### Net spin moment per atom, degree of spin polarisation near the Fermi level and formation energy of crystals that contain palladium from calculation

We calculated the net spin moment per atom, degree of spin polarisation near the Fermi level and formation energy of 19 crystals that contain palladium with PBE as implemented in Quantum ESPRESSO, and the table that follows reports the values obtained. The mean atomic mass is included for comparison. It follows from the formula and is not an outcome of the calculations.

```
crystal	net moment per atom (μB)	mean atomic mass (u)	degree of spin polarisation (%)	formation energy (eV/atom)
Ni3Pd (Pmmn)	0.621	70.62	83.0	0.052
NiPd (NiAs type)	0.536	82.56	80.2	0.077
Ni3Pd2 (R-3m)	0.551	77.78	77.9	0.069
CoNi2Pd (Cmmm)	0.887	70.68	77.7	0.067
Co2Pd (P6_3/mmc)	1.372	74.76	77.2	0.202
Co3Ni3Pd2 (Pm)	1.046	70.71	76.3	0.076
FePd (WC type)	1.622	81.13	71.3	0.012
Fe4Pd (I4/mmm)	2.249	65.96	68.2	0.001
MnCoNi3Pd3 (P-4m2)	1.126	76.15	68.1	-0.060
Fe3Co2Pd5 (C2/m)	1.474	81.75	68.0	-0.022
Fe2Co3Pd3 (P-4m2)	1.519	75.97	62.5	-0.008
CoCuAu2Pd2 (Pm)	0.385	121.54	62.2	0.060
Fe2CoNi3Pd2 (Pmm2)	1.313	69.94	58.3	-0.049
MnNi6Pd (P4/mmm)	0.939	64.19	55.6	-0.031
FeNi3PdPt3 (P-4m2)	0.816	115.45	44.3	-0.123
ScFePd (Imma)	0.720	69.07	41.5	-0.446
Mn2Ni3Pd3 (P-4m2)	1.258	75.65	35.7	-0.141
Mn5Pd3Pt2 (P2/m)	2.225	98.41	33.6	-0.277
FePdIr6 (P4/mmm)	0.322	164.45	28.2	0.062
```

The degree of spin polarisation near the Fermi level and the formation energy broadly rise together: crystals whose degree of spin polarisation near the Fermi level is higher usually also have a higher formation energy. Not all crystals follow the trend, as MnCoNi3Pd3 and FePdIr6 show. The degree of spin polarisation near the Fermi level is higher for MnCoNi3Pd3 (68.1 % versus 28.2 %), but the formation energy of MnCoNi3Pd3, -0.060 eV/atom, is lower than that of FePdIr6, 0.062 eV/atom. A second departure from this tendency appears for Ni3Pd and Co3Ni3Pd2: although Ni3Pd has the higher degree of spin polarisation near the Fermi level (83.0 % against 76.3 %), its formation energy of 0.052 eV/atom is lower than the 0.076 eV/atom found for Co3Ni3Pd2. Splitting the table into the 4 crystals that contain manganese and the rest, we obtain mean degree of spin polarisation near the Fermi level values of 48.2 % and 65.1 %, respectively. The calculated degree of spin polarisation near the Fermi level reaches its largest value for Ni3Pd, namely 83.0 %, and its smallest for FePdIr6, namely 28.2 %.